Below are calculated values of elastic constant C13 and volume per atom for 17 crystals of two elements. All calculations used r2SCAN in the unnamed plane-wave code.

```
crystal,C13 (GPa),volume per atom (Å³)
Ga2O3 (R-3c),137,9.64
Si3N4 (P6_3/m),114,10.40
NbN (I4_1md),146,10.87
Ni4W (I4/m),223,11.35
TaN (P-62m),171,11.36
W2N (P-31m),325,12.26
Ni2Rh7 (P-31m),131,13.21
Ru2Ge3 (I4/mmm),108,14.54
Al6Ru (R-3),69,14.84
NbW4 (R-3m),208,16.24
WAs2 (I4/mmm),45,18.78
Sc2Ge (P6_3/mmc),41,19.53
ZnS (P6_3mc),45,19.57
Si13Ge (R3),41,20.32
SrGe4 (I4/mmm),34,22.63
Nb3Te4 (P6_3/m),48,26.48
CdSe (wurtzite),37,28.87
```

W2N has the highest elastic constant C13 in the table, 325 GPa, and SrGe4 the lowest, 34 GPa. Sorting by volume per atom shows a tendency: a larger volume per atom is usually paired with a lower elastic constant C13. Compare W2N and Ga2O3. The volume per atom is 12.26 Å³ for W2N and 9.64 Å³ for Ga2O3, and the elastic constant C13 is 325 GPa for W2N and 137 GPa for Ga2O3. The crystal with the larger volume per atom thus has the higher elastic constant C13, against the tendency. Averaged over the 4 crystals that contain tungsten, the elastic constant C13 is 200 GPa. Over the remaining crystals it is 86 GPa.